Films that contain oxygen, mean nearest-neighbour distance, maximum atomic spin moment and work function

For 9 films that contain oxygen, the table gives the mean nearest-neighbour distance, maximum atomic spin moment and work function as calculated with PBEsol in SIESTA 5.4.2.

```
crystal,crystal structure,film,mean nearest-neighbour distance (Å),max. spin moment of an atom (μB),work function (eV)
Sr2CrO4(001),I4/mmm,6.4 Å,2.1089,1.742,2.2
MnO(110),–,"9 Å, Mn at the surface",2.1039,4.647,3.2
FeCoNiO3(001),–,"13 Å, Co at the surface",2.0615,3.720,3.9
Fe2NiO3(001),–,"13 Å, Fe at the surface",2.0582,3.713,3.8
FeNiCuO3(001),–,"13 Å, Cu at the surface",2.0241,3.765,4.8
CrAg2O2(10-10),P-3m1,5.0 Å,2.0158,2.488,4.5
SrNiO2(001),Cmcm,3.7 Å,1.9722,0.733,3.1
VGeO4(010),Cmmm,6.4 Å,1.8268,0.985,5.2
CrO2(100),–,"9 Å, O at the surface",1.8254,2.140,5.9
```

A larger mean nearest-neighbour distance generally goes with a smaller work function. FeCoNiO3(001) and SrNiO2(001) run against this tendency. FeCoNiO3(001) has the larger mean nearest-neighbour distance, 2.0615 Å against 1.9722 Å, but its work function, 3.9 eV, is larger than the 3.1 eV of SrNiO2(001). Highest value of work function: CrO2(100), 5.9 eV. Lowest value: Sr2CrO4(001), 2.2 eV.